The table below lists refractive index at 589 nm, median optical transition energy, refractive index at 193 nm and extinction coefficient at 193 nm for 14 crystals of four elements. All values were calculated with PBEsol (shifted to the HSE06 gap) in VASP.

```json
[
  {"crystal": "AlGaSbAs (Pmm2)", "refractive index at 589 nm": 3.98, "median optical transition energy (eV)": 4.3, "refractive index at 193 nm": 1.174, "extinction coefficient at 193 nm": 2.8},
  {"crystal": "ZrZnCu2Se4 (I-42m)", "refractive index at 589 nm": 3.45, "median optical transition energy (eV)": 4.6, "refractive index at 193 nm": 2.178, "extinction coefficient at 193 nm": 1.9},
  {"crystal": "AlAg2BS4 (I-4)", "refractive index at 589 nm": 2.61, "median optical transition energy (eV)": 7.2, "refractive index at 193 nm": 2.708, "extinction coefficient at 193 nm": 1.8},
  {"crystal": "Na2AlBS4 (I-4)", "refractive index at 589 nm": 2.22, "median optical transition energy (eV)": 7.7, "refractive index at 193 nm": 3.439, "extinction coefficient at 193 nm": 1.5},
  {"crystal": "ZrZnAg2Se4 (I-42m)", "refractive index at 589 nm": 3.11, "median optical transition energy (eV)": 4.8, "refractive index at 193 nm": 1.797, "extinction coefficient at 193 nm": 1.3},
  {"crystal": "ZrWMoO8 (Cm)", "refractive index at 589 nm": 2.09, "median optical transition energy (eV)": 8.0, "refractive index at 193 nm": 2.045, "extinction coefficient at 193 nm": 1.2},
  {"crystal": "Lu2NbVO8 (C2)", "refractive index at 589 nm": 2.30, "median optical transition energy (eV)": 8.9, "refractive index at 193 nm": 2.845, "extinction coefficient at 193 nm": 1.0},
  {"crystal": "LaAl2BiO6 (P-3m1)", "refractive index at 589 nm": 2.14, "median optical transition energy (eV)": 9.2, "refractive index at 193 nm": 2.527, "extinction coefficient at 193 nm": 1.0},
  {"crystal": "LaScAl2O6 (P-3m1)", "refractive index at 589 nm": 1.99, "median optical transition energy (eV)": 10.6, "refractive index at 193 nm": 2.650, "extinction coefficient at 193 nm": 0.5},
  {"crystal": "KNa3H4S4 (P1)", "refractive index at 589 nm": 1.67, "median optical transition energy (eV)": 8.7, "refractive index at 193 nm": 2.245, "extinction coefficient at 193 nm": 0.3},
  {"crystal": "K3NaH4S4 (P1)", "refractive index at 589 nm": 1.62, "median optical transition energy (eV)": 9.0, "refractive index at 193 nm": 2.088, "extinction coefficient at 193 nm": 0.3},
  {"crystal": "LaLuAl2O6 (P-3m1)", "refractive index at 589 nm": 1.94, "median optical transition energy (eV)": 11.6, "refractive index at 193 nm": 2.401, "extinction coefficient at 193 nm": 0.2},
  {"crystal": "LaLu2YO6 (Pmn2_1)", "refractive index at 589 nm": 2.06, "median optical transition energy (eV)": 10.5, "refractive index at 193 nm": 2.742, "extinction coefficient at 193 nm": 0.0},
  {"crystal": "LaLu4Y3O12 (Pm)", "refractive index at 589 nm": 2.05, "median optical transition energy (eV)": 10.5, "refractive index at 193 nm": 2.660, "extinction coefficient at 193 nm": 0.0}
]
```

The median optical transition energy ranges from 4.3 eV for AlGaSbAs to 11.6 eV for LaLuAl2O6. Sorting by extinction coefficient at 193 nm roughly reverses the order by median optical transition energy. A higher extinction coefficient at 193 nm mostly means a lower median optical transition energy. The trend fails for LaAl2BiO6 and KNa3H4S4. Of the two, LaAl2BiO6 has the higher extinction coefficient at 193 nm, at 1.0 against 0.3. Yet its median optical transition energy of 9.2 eV is higher than the 8.7 eV of KNa3H4S4. Mean median optical transition energy: 10.5 eV for the 5 crystals that contain lanthanum, 7.0 eV for the rest.

The calculations say nothing about whether all these crystals can be made. Some exist only on paper.